The table below lists ionisation energy, electron affinity and band gap for 9 single layers, calculated with PBEsol in Quantum ESPRESSO. Before the calculations, each structure was relaxed with LDA.

```
crystal  ionisation energy (eV)  electron affinity (eV)  band gap (eV)
Cd2SeS                     4.92                    4.51           0.41
GeS                        4.44                    3.26           1.18
Pb2SeS                     4.30                    3.01           1.29
Pb4I7Br                    6.27                    3.82           2.45
PbI2                       6.19                    3.74           2.46
PbBr2                      6.84                    4.15           2.69
PbIBr                      6.34                    4.01           2.33
SnO                        5.61                    2.59           3.02
GeSe                       4.17                    3.37           0.80
```

Ionisation energy is highest for PbBr2 (6.84 eV) and lowest for GeSe (4.17 eV). In most pairs of crystals, the one with the higher ionisation energy also has the larger band gap. PbIBr and SnO do not fit this pattern. Ionisation energy is higher for PbIBr (6.34 eV against 5.61 eV), while its band gap is smaller (2.33 eV against 3.02 eV). The same deviation appears for Cd2SeS and Pb2SeS. With 4.92 eV against 4.30 eV, the ionisation energy of Cd2SeS is higher. Its band gap, 0.41 eV, is nevertheless smaller than that of Pb2SeS, 1.29 eV. The 3 crystals that contain bromine have a mean ionisation energy of 6.48 eV. The others average 4.94 eV.